All values of substitution energy and distance to the site's neighbours in the table refer to 19 point defects in crystals that contain iron and were computed with UPET at the PET-OMat-S level.

```
crystal     crystal structure                      defect  substitution energy (eV)  mean distance to neighbours (Å)
FeAuPd6                P4/mmm  Pt-doped, cell of 32 atoms                      0.18                            2.806
Ga4FeAgSe8                 C2  Bi-doped, cell of 28 atoms                      1.20                            2.790
MnAl2FeRh4             P4/mmm  Zn-doped, cell of 32 atoms                      1.14                            2.633
FeNi3              Cu3Au type  Cd-doped, cell of 32 atoms                      1.38                            2.602
AlFe3                   Fm-3m  Hg-doped, cell of 32 atoms                      2.50                            2.590
FeNi6Pt                 Fm-3m  Cu-doped, cell of 32 atoms                      0.08                            2.560
Fe7Co                   Im-3m  Pt-doped, cell of 32 atoms                     -0.21                            2.549
Fe2CoNi                  Pmm2  Al-doped, cell of 24 atoms                     -0.77                            2.544
YFe2Si2                I4/mmm  In-doped, cell of 25 atoms                      2.71                            2.533
VFeCoGe                 F-43m  Cr-doped, cell of 32 atoms                      0.64                            2.507
FeNiB                    Amm2  Cu-doped, cell of 24 atoms                      0.66                            2.494
FeCo2Si               Heusler  Ni-doped, cell of 32 atoms                      0.06                            2.466
AlFe                CsCl type  Zn-doped, cell of 32 atoms                      1.15                            2.460
In2FeS4                spinel  Se-doped, cell of 28 atoms                      0.22                            2.451
FeNiAs4                  R-3m  Si-doped, cell of 24 atoms                     -0.04                            2.450
ScTi3Fe8                  R3m  Mn-doped, cell of 36 atoms                      0.20                            2.438
TiFe4Si3               P4/mmm  As-doped, cell of 32 atoms                      1.83                            2.413
Fe5SiB2                I4/mcm  Ni-doped, cell of 32 atoms                      0.21                            2.163
Fe3C                     Pnma  Mn-doped, cell of 32 atoms                     -0.05                            2.001
```

The largest distance to the site's neighbours in the table is found for Pt-doped FeAuPd6, at 2.806 Å, and the smallest for Mn-doped Fe3C, at 2.001 Å. In this set of crystals, knowing the substitution energy gives little indication of the distance to the site's neighbours.